## Lattice parameter a and lattice parameter b of crystals of space group Pbca

Below are lattice parameter a and lattice parameter b of 12 crystals of space group Pbca. We calculated them with UPET at the PET-OMat-S level.

```json
[
  {"crystal": "NiP", "a (Å)": 4.8936, "b (Å)": 6.93},
  {"crystal": "ZnAs", "a (Å)": 5.7058, "b (Å)": 7.36},
  {"crystal": "ZnSb", "a (Å)": 6.2727, "b (Å)": 7.85},
  {"crystal": "ZnBi", "a (Å)": 6.4950, "b (Å)": 8.17},
  {"crystal": "SiO2", "a (Å)": 4.7252, "b (Å)": 8.37},
  {"crystal": "CdSb", "a (Å)": 6.5812, "b (Å)": 8.42},
  {"crystal": "ZnSn", "a (Å)": 4.8134, "b (Å)": 8.43},
  {"crystal": "MgSb", "a (Å)": 6.2752, "b (Å)": 8.53},
  {"crystal": "TiO2", "a (Å)": 5.1697, "b (Å)": 9.27},
  {"crystal": "SnO2", "a (Å)": 5.5662, "b (Å)": 9.76},
  {"crystal": "HfO2", "a (Å)": 5.5550, "b (Å)": 9.87},
  {"crystal": "ZrO2", "a (Å)": 5.6045, "b (Å)": 10.00}
]
```

In these crystals, lattice parameter b and lattice parameter a do not appear to be related in any clear way. Of all entries, CdSb has the largest lattice parameter a, 6.5812 Å. SiO2 has the smallest one, 4.7252 Å.